Calculated elastic constant C33 and density of crystals that contain tellurium

The table lists elastic constant C33 and density for 14 crystals that contain tellurium. All values were calculated with PET-MAD-S 1.6 in UPET 0.3.1.

```
crystal,structure,C33 (GPa),density (g/cm³)
ZnCdHg4Te4S2,P3m1,80.41,6.9
Cd6TeSe3S2,P3m1,78.25,5.3
GaAgTe2,I-42d,54.71,5.8
Cd5Te2SeS2,R3m,79.22,5.4
NaSbTeSe,R3m,43.84,5.0
MgPb2TeSe2,I4/mmm,104.10,7.0
Pb3Te2S,I4/mmm,105.85,7.8
Ge4TeSe3,R3m,20.32,5.4
Zn2Cd2Te3Se,R3m,81.24,5.6
BaCuTe2,P4/nmm,63.26,6.1
CdHgTeS,P3m1,77.91,6.5
BaMo3Te3,P6_3/m,129.17,7.2
ZrTe,WC type,190.57,7.4
HgSnTeS,P4/mmm,138.85,7.4
```

A higher density mostly goes with a higher elastic constant C33. Compare GaAgTe2 and Cd6TeSe3S2. For GaAgTe2, the density is 5.8 g/cm³, for Cd6TeSe3S2 it is 5.3 g/cm³. So the density of GaAgTe2 is higher. But the elastic constant C33 of GaAgTe2, 54.71 GPa, is lower than that of Cd6TeSe3S2, 78.25 GPa. A further exception follows. BaCuTe2 has a higher density than Cd5Te2SeS2 (6.1 g/cm³ against 5.4 g/cm³). Its elastic constant C33 is lower (63.26 GPa against 79.22 GPa). The elastic constant C33 is highest for ZrTe (190.57 GPa) and lowest for Ge4TeSe3 (20.32 GPa). For the 6 crystals that contain selenium, the elastic constant C33 averages 67.83 GPa. For the remaining crystals it averages 105.09 GPa. The calculations say nothing about whether each crystal can be made. Some of them exist only on paper.